Here are 11 films with (100) faces that contain oxygen with their band gap, ionisation energy and electron affinity, all calculated with RPBE in SIESTA. These values use structures that I first relax with PBEsol.

| crystal | crystal structure | film | band gap (eV) | ionisation energy (eV) | electron affinity (eV) |
|---|---|---|---|---|---|
| TiGeO4(100) | Cmmm | 6.4 Å | 2.651 | 7.575 | 4.924 |
| SiO2(100) | P2_1 | 13.1 Å | 1.669 | 6.346 | 4.678 |
| Ga2O3(100) | C2/m | 17.9 Å | 2.329 | 6.853 | 4.524 |
| Nb2O5(100) | C2/m | 19.3 Å | 1.063 | 5.393 | 4.330 |
| AlIn2Cu3O6(100) | C2/m | 5.1 Å | 1.155 | 5.216 | 4.061 |
| YCrO3(100) | Pnma | 11.1 Å | 0.582 | 3.737 | 3.155 |
| HfTiO4(100) | C2/m | 5.0 Å | 2.721 | 5.565 | 2.845 |
| ZrO2(100) | P4_2/nmc | 3.6 Å | 3.536 | 5.763 | 2.228 |
| LaCuSeO(100) | P4/nmm | 6.0 Å | 1.146 | 3.019 | 1.873 |
| Mg5ZnO6(100) | C2/m | 19.0 Å | 3.551 | 4.644 | 1.093 |
| Sr2MgB2O6(100) | C2/m | 3.9 Å | 3.067 | 3.542 | 0.476 |

As a rule, though not a strict one, a crystal with a larger electron affinity also has a higher ionisation energy. AlIn2Cu3O6(100) and ZrO2(100) go against this: AlIn2Cu3O6(100) has the larger electron affinity (4.061 eV against 2.228 eV), yet its ionisation energy is lower, 5.216 eV against 5.763 eV. The electron affinity is largest for TiGeO4(100), at 4.924 eV, and smallest for Sr2MgB2O6(100), at 0.476 eV.